The 18 crystals that contain scandium in this table are compared by elastic constant C11, longitudinal speed of sound, formation energy and Debye temperature. The calculations used PET-OMat-S and were run in UPET.

<table>
<tr><th>crystal</th><th>structure</th><th>C11 (GPa)</th><th>longitudinal speed of sound (km/s)</th><th>formation energy (eV/atom)</th><th>elastic Debye temperature (K)</th></tr>
<tr><td>Sc5Ga2N7</td><td>R-3m</td><td>390</td><td>8.6</td><td>-1.40</td><td>746</td></tr>
<tr><td>Sc2GaN3</td><td>I4/mmm</td><td>375</td><td>8.5</td><td>-1.28</td><td>750</td></tr>
<tr><td>YSc3GaN5</td><td>R3m</td><td>347</td><td>7.7</td><td>-1.49</td><td>610</td></tr>
<tr><td>YScN2</td><td>P4/mmm</td><td>345</td><td>8.2</td><td>-1.80</td><td>703</td></tr>
<tr><td>Sc4InN5</td><td>I4/m</td><td>341</td><td>8.3</td><td>-1.50</td><td>726</td></tr>
<tr><td>Y3Sc2InN6</td><td>P3m1</td><td>320</td><td>7.3</td><td>-1.47</td><td>593</td></tr>
<tr><td>ScIn3C3</td><td>P6_3/mmc</td><td>225</td><td>5.4</td><td>0.54</td><td>411</td></tr>
<tr><td>ScTi2N</td><td>P6_3/mmc</td><td>204</td><td>6.4</td><td>-0.91</td><td>460</td></tr>
<tr><td>Sc3InC</td><td>Pm-3m</td><td>201</td><td>6.6</td><td>-0.70</td><td>515</td></tr>
<tr><td>ScGaAu</td><td>P6_3mc</td><td>187</td><td>4.0</td><td>-0.74</td><td>261</td></tr>
<tr><td>ScCr2</td><td>P6_3/mmc</td><td>187</td><td>5.5</td><td>0.14</td><td>320</td></tr>
<tr><td>ScN</td><td>zinc blende</td><td>176</td><td>7.8</td><td>-1.67</td><td>523</td></tr>
<tr><td>ScInN2</td><td>I-42d</td><td>162</td><td>6.1</td><td>-0.81</td><td>402</td></tr>
<tr><td>ScAlP2</td><td>P3m1</td><td>92</td><td>6.1</td><td>-0.74</td><td>296</td></tr>
<tr><td>YSc3N</td><td>Pm-3m</td><td>86</td><td>5.1</td><td>-0.54</td><td>301</td></tr>
<tr><td>ScAlAs2</td><td>P3m1</td><td>80</td><td>4.6</td><td>-0.62</td><td>217</td></tr>
<tr><td>ScGaCu2Se4</td><td>I-4</td><td>72</td><td>4.1</td><td>-0.71</td><td>215</td></tr>
<tr><td>ScTlTe2</td><td>R-3m</td><td>58</td><td>3.1</td><td>-0.94</td><td>188</td></tr>
</table>

The Debye temperature ranges from 188 K for ScTlTe2 to 750 K for Sc2GaN3. With some exceptions, the crystals with higher Debye temperatures are also those with higher longitudinal speeds of sound. Compare ScIn3C3 (Debye temperature 411 K, longitudinal speed of sound 5.4 km/s) with ScAlP2 (Debye temperature 296 K, longitudinal speed of sound 6.1 km/s). The Debye temperature is higher for ScIn3C3, but the longitudinal speed of sound is lower, contrary to the tendency. Of the crystals in the table, 10 contain nitrogen. Their mean Debye temperature is 581 K, against 303 K for the remaining crystals.

A calculated result does not establish that a crystal can be made, and some of the crystals considered here exist only on paper.